### Mean nearest-neighbour distance and bulk modulus of crystals that contain cadmium

The table lists the calculated mean nearest-neighbour distance and bulk modulus of 10 crystals that contain cadmium, obtained with PET-OMat-S in UPET. Whether each of these crystals can be made is not shown by such calculations. Some of them exist only on paper.

```
crystal             mean nearest-neighbour distance (Å)  bulk modulus (GPa)
Cr12CdHgGe2 (Fm-3)                               2.2196              190.27
Cd4TeS3 (Pmm2)                                   2.6121               47.05
Cd3TeSeS (Cm)                                    2.6452               43.41
Cd3TeSeS (Cc)                                    2.6442               43.54
Cd6SnSe7 (I4/mmm)                                2.8508               55.92
Mg2Cd2TeS3 (P3m1)                                2.5568               46.31
ZnCd5W2N8 (P1)                                   2.0191              113.69
Cd5Se2S3 (I-4m2)                                 2.6087               49.59
Zn3CdO4 (P-4m2)                                  2.0349              117.73
CdCo2O3 (I-4m2)                                  2.0408              114.55
```

Bulk modulus and mean nearest-neighbour distance tend to move in opposite directions, a higher bulk modulus mostly going with a smaller mean nearest-neighbour distance. Cr12CdHgGe2 departs from this: its bulk modulus is higher than that of ZnCd5W2N8 (190.27 GPa against 113.69 GPa), yet its mean nearest-neighbour distance is larger (2.2196 Å against 2.0191 Å). The comparison of Cd6SnSe7 with Mg2Cd2TeS3 also runs counter to the tendency. The bulk modulus of Cd6SnSe7 is higher (55.92 GPa against 46.31 GPa), while its mean nearest-neighbour distance (2.8508 Å) is larger than that of Mg2Cd2TeS3 (2.5568 Å). The largest mean nearest-neighbour distance, 2.8508 Å, belongs to Cd6SnSe7, the smallest, 2.0191 Å, to ZnCd5W2N8.